Computed density and formation energy of crystals of space group Pmm2

I computed density and formation energy for 9 crystals of space group Pmm2 with PBEsol, using GPAW. The results are in the table. The mean atomic mass follows from the formula alone.

| crystal | density (g/cm³) | formation energy (eV/atom) | mean atomic mass (u) |
|---|---|---|---|
| Sr2ZrTiO6 | 5.2 | -3.274 | 41 |
| Al2In4Sb3As3 | 5.2 | -0.156 | 92 |
| BeCd2PbSe4 | 6.0 | -0.507 | 95 |
| GeSn2Pb | 6.5 | 0.136 | 129 |
| ZrHf2SiO8 | 8.0 | -3.039 | 50 |
| Mo2AsP | 8.2 | -0.522 | 74 |
| In2CuAg | 9.0 | 0.087 | 100 |
| Ga2Cd3Pt3 | 13.2 | -0.230 | 133 |
| Cd3Pt3Pb2 | 13.8 | -0.071 | 167 |

- Where the mean atomic mass is higher, the density is mostly higher as well.
- One exception: Al2In4Sb3As3 has a higher mean atomic mass than ZrHf2SiO8, 92 u against 50 u, but its density is lower, 5.2 g/cm³ against 8.0 g/cm³.
- More room per atom explains the result. Al2In4Sb3As3 has heavier atoms than ZrHf2SiO8, but a volume per atom of 29.23 Å³ against 10.50 Å³ makes it the less dense of the two.
- A further case is BeCd2PbSe4 and Mo2AsP. BeCd2PbSe4 has a higher mean atomic mass than Mo2AsP (95 u vs. 74 u), while its density is lower (6.0 g/cm³ vs. 8.2 g/cm³).
- The heavier atoms of BeCd2PbSe4 do not make it the denser of the two. Its volume per atom is 26.32 Å³, compared with 15.01 Å³ for Mo2AsP, and this larger volume is what lowers its density.
- I split the table: 3 crystals contain cadmium, with a mean density of 11.0 g/cm³. The rest have a mean of 7.0 g/cm³.

Some of these crystals exist only on paper. Whether all of them can be made is not something these calculations show.